A survey of maximum atomic spin moment and density in crystals of three elements

All entries in the table below, the maximum atomic spin moment and density of 10 crystals of three elements, are results of calculations with PBEsol performed in the unnamed code.

```
crystal,structure,max. spin moment of an atom (μB),density (g/cm³)
Cs4Cr2S5,Cm,2.389,3.1
CsCrF4,P-62m,2.282,4.3
Sr3NiO4,Pm-3m,1.518,5.3
FeRh2S4,C2/m,1.033,6.3
La2CoO4,I4/mmm,1.308,7.4
FeCo3Si2,Cm,2.553,7.6
ErYCu2,Heusler,2.542,8.0
ErPt2Si2,I4/mmm,2.531,12.2
FePdPb4,I422,2.613,12.3
Mn2IrGe,F-43m,2.880,12.4
```

The density spans a range from 3.1 g/cm³ for Cs4Cr2S5 to 12.4 g/cm³ for Mn2IrGe. There is a general tendency for the density to be higher where the maximum atomic spin moment is larger. A counterexample is provided by Cs4Cr2S5 and FeRh2S4. With a maximum atomic spin moment of 2.389 μB, Cs4Cr2S5 lies above FeRh2S4 at 1.033 μB, but its density, at 3.1 g/cm³, is lower than the 6.3 g/cm³ found for FeRh2S4. A further exception involves CsCrF4 and La2CoO4: CsCrF4 has the larger maximum atomic spin moment (2.282 μB against 1.308 μB), yet its density is lower than that of La2CoO4 (4.3 g/cm³ against 7.4 g/cm³). ErYCu2 and ErPt2Si2 have almost equal maximum atomic spin moment, 2.542 μB and 2.531 μB, yet their density is quite different: 8.0 g/cm³ for the first and 12.2 g/cm³ for the second.